What the table holds is the density of states near the Fermi level and maximum atomic spin moment of 20 films that contain iron, and every value comes from an r2SCAN+rVV10 calculation run in VASP. These calculations start from structures relaxed earlier with another method, namely PBEsol.

| crystal | crystal structure | film | DOS within 0.2 eV of the Fermi level (states/eV per atom) | max. spin moment of an atom (μB) |
|---|---|---|---|---|
| FeTe2(010) | – | 9 Å, Te at the surface | 0.35 | 2.15 |
| FeB4(010) | Pnnm | 5.3 Å | 0.32 | 1.24 |
| Fe3Pd(111) | Cu3Au type | 8.5 Å | 1.03 | 3.08 |
| FeW3(110) | Fm-3m | 8.7 Å | 0.85 | 2.61 |
| AlFe3(111) | Cu3Au type | 8.3 Å | 0.68 | 2.71 |
| FePd(10-10) | NiAs type | 4.6 Å | 0.81 | 3.10 |
| Fe3Te4Se2(010) | – | 9 Å, Se at the surface | 0.56 | 2.46 |
| FeRu(001) | Fd-3m | 3.7 Å | 1.18 | 2.95 |
| FePdSi4(11-20) | R-3m | 3.8 Å | 0.43 | 1.62 |
| Fe3Ge(111) | Cu3Au type | 8.3 Å | 0.69 | 2.70 |
| Fe4Co(001) | I4/mmm | 21.1 Å | 0.58 | 3.10 |
| FeNi(11-20) | WC type | 6.2 Å | 0.66 | 3.17 |
| CrFeRh2(110) | Pmmm | 4.2 Å | 1.07 | 3.29 |
| Fe2B(101) | I4/mcm | 6.4 Å | 0.41 | 2.80 |
| FeSb2(010) | Pnnm | 16.1 Å | 0.54 | 2.41 |
| LiFe6Ge4(0001) | R-3m | 19.1 Å | 0.46 | 2.53 |
| Fe3RuSi4(001) | – | 9 Å, Ru at the surface | 0.62 | 1.62 |
| Fe2PdPt(100) | I4/mmm | 3.8 Å | 0.72 | 3.32 |
| MnAlFe2(110) | Heusler | 6.0 Å | 0.75 | 3.17 |
| MnFe2Co2(001) | Immm | 18.4 Å | 0.74 | 3.18 |

Nothing in the table has a maximum atomic spin moment above that of Fe2PdPt(100), 3.32 μB, or below that of FeB4(010), 1.24 μB. There's a trend here: go to a larger maximum atomic spin moment and the density of states near the Fermi level tends to be higher too.

Take FeNi(11-20) and FeW3(110), though. The maximum atomic spin moment of FeNi(11-20) is larger, 3.17 μB to 2.61 μB, but its density of states near the Fermi level, at 0.66 states/eV per atom, is lower than the 0.85 states/eV per atom of FeW3(110). In maximum atomic spin moment, CrFeRh2(110) and Fe2PdPt(100) are almost level, 3.29 μB against 3.32 μB. In density of states near the Fermi level they are clearly apart, 1.07 states/eV per atom against 0.72 states/eV per atom.